For 18 crystals of three elements we calculated the shear modulus, Debye temperature and Poisson's ratio with rigid-ion Morse, using LAMMPS. The results are collected in the table below.

| crystal | structure | shear modulus (GPa) | elastic Debye temperature (K) | Poisson's ratio |
|---|---|---|---|---|
| TiSiO4 | P-42_1m | 138 | 907 | 0.2740 |
| Mg4ZnO5 | I4/m | 103 | 769 | 0.2505 |
| Mg4Zn3O7 | Cm | 106 | 711 | 0.2508 |
| Zr3SnO8 | R-3 | 142 | 700 | 0.2766 |
| MgNi3O4 | Pm-3m | 112 | 684 | 0.2501 |
| ZnNi3O4 | R-3m | 115 | 645 | 0.2501 |
| CaZrO3 | Imma | 95 | 643 | 0.2839 |
| SiSn3O8 | Immm | 115 | 630 | 0.2833 |
| ZnSiO3 | R3c | 75 | 606 | 0.3257 |
| MgSc2O4 | R3m | 52 | 567 | 0.3546 |
| MgZr2O5 | Cmcm | 69 | 554 | 0.3138 |
| Ca2ZnO3 | P-3m1 | 54 | 509 | 0.3178 |
| Mg5CoO6 | P3m1 | 29 | 446 | 0.3837 |
| TiSiO4 | P2_1 | 27 | 429 | −0.3646 |
| Ca2GeO4 | P2_1/c | 32 | 409 | 0.2985 |
| MnZn5O6 | P3m1 | 34 | 365 | 0.3854 |
| GeSnO4 | F-43m | 20 | 309 | 0.3977 |
| CaZnO2 | P3m1 | 9 | 211 | 0.4528 |

The highest Debye temperature in the table belongs to TiSiO4 (P-42_1m), and the lowest Debye temperature belongs to CaZnO2. Sorting by shear modulus and by Debye temperature gives broadly similar orders, since crystals with a higher shear modulus tend to have a higher Debye temperature. ZnNi3O4 and Mg4ZnO5 go against this tendency. The shear modulus of ZnNi3O4 (115 GPa) is higher than that of Mg4ZnO5 (103 GPa), yet its Debye temperature (645 K) is lower than the Debye temperature of Mg4ZnO5 (769 K).